Lattice parameter a and minimum optical phonon frequency for crystals of space group I4_1md that contain oxygen

Using SevenNet 0.13.0 with SevenNet-0, we calculated the lattice parameter a and minimum optical phonon frequency of 6 crystals of space group I4_1md that contain oxygen, and the results are collected in the table.

```
crystal   a (Å)  min. optical phonon at Γ (cm⁻¹)
SnSiO4   6.4193                             -153
HfVO4    6.7499                             -132
VCrO4    6.5008                             -122
TiVO4    6.5523                              -80
YTaO4    6.9891                               68
RuWO4    6.8217                               91
```

Among all entries, YTaO4 shows the largest lattice parameter a (6.9891 Å) and SnSiO4 the smallest (6.4193 Å). Across the table, minimum optical phonon frequency mostly increases along with lattice parameter a, so a larger lattice parameter a tends to mean a higher minimum optical phonon frequency. For HfVO4 (lattice parameter a 6.7499 Å, minimum optical phonon frequency -132 cm⁻¹) and VCrO4 (lattice parameter a 6.5008 Å, minimum optical phonon frequency -122 cm⁻¹), the tendency fails: the larger lattice parameter a belongs to HfVO4, yet its minimum optical phonon frequency is lower. In this table, a negative frequency stands for an imaginary one. Any such value shows the structure to be unstable as given.